### Crystals of space group C2 that contain carbon: calculated lattice parameter a and lattice parameter b

For 9 crystals of space group C2 that contain carbon, the lattice parameter a and lattice parameter b given below were calculated with r2SCAN+rVV10 using the unnamed plane-wave code.

```
crystal,a (Å),b (Å)
AuPd5C2,8.98,5.0395
CoPd5C2,8.44,5.0002
NiPd5C2,8.50,5.0349
Pd5PtC2,8.78,5.0464
Li4ZrCO6,10.18,5.3486
Li4VCO6,9.51,5.3247
Li4GeCO6,9.38,5.3050
Li4HfCO6,9.92,5.3734
Li4TiCO6,9.56,5.3794
```

Crystals with a larger lattice parameter a mostly have a larger lattice parameter b as well. The tendency does not hold for Li4ZrCO6 and Li4TiCO6. Although Li4ZrCO6 has the larger lattice parameter a, 10.18 Å compared with 9.56 Å, its lattice parameter b of 5.3486 Å is smaller than the 5.3794 Å of Li4TiCO6. Along Li4TiCO6 9.56 Å, Li4ZrCO6 10.18 Å, Li4HfCO6 9.92 Å, where one element is replaced by the next in its group, the lattice parameter a follows no steady direction. Of all entries, Li4ZrCO6 has the largest lattice parameter a (10.18 Å) and CoPd5C2 has the smallest (8.44 Å). Averaged over the 4 crystals that contain palladium, the lattice parameter a is 8.68 Å. For the remaining crystals the mean is 9.71 Å.